Table of density, band gap and mean nearest-neighbour distance for crystals of space group Fm-3m

The following table gathers 12 crystals of space group Fm-3m, together with their density, band gap and mean nearest-neighbour distance as calculated at the vdW-DF-C09 level in SIESTA.

```
crystal,density (g/cm³),band gap (eV),mean nearest-neighbour distance (Å)
InPd7,11.8,0.00,2.78
InPt7,19.7,0.00,2.81
K2AgWBr6,4.8,0.00,2.79
Cd7Ag,9.3,0.00,3.04
HfTiPb2O6,9.4,2.44,2.15
Sr2HfTiO6,6.4,2.51,2.14
CaPbF6,3.7,3.15,2.11
Cs2ScAgCl6,3.9,3.19,2.71
Ca2TiSnO6,4.6,3.24,2.11
KNaZn2F6,3.9,3.86,2.18
CaSnF6,3.0,5.16,2.02
NaPF6,2.4,7.08,1.71
```

As for the mean nearest-neighbour distance, the two ends of the range are marked by Cd7Ag with 3.04 Å and by NaPF6 with 1.71 Å. As a rule, though not without exceptions, the crystals whose mean nearest-neighbour distance is larger are those whose band gap is smaller. Not every pair follows the trend. Compare KNaZn2F6 and CaPbF6: the mean nearest-neighbour distance is 2.18 Å for KNaZn2F6 and 2.11 Å for CaPbF6, while the band gap is 3.86 eV and 3.15 eV, so here the band gap is larger for the crystal whose mean nearest-neighbour distance is larger.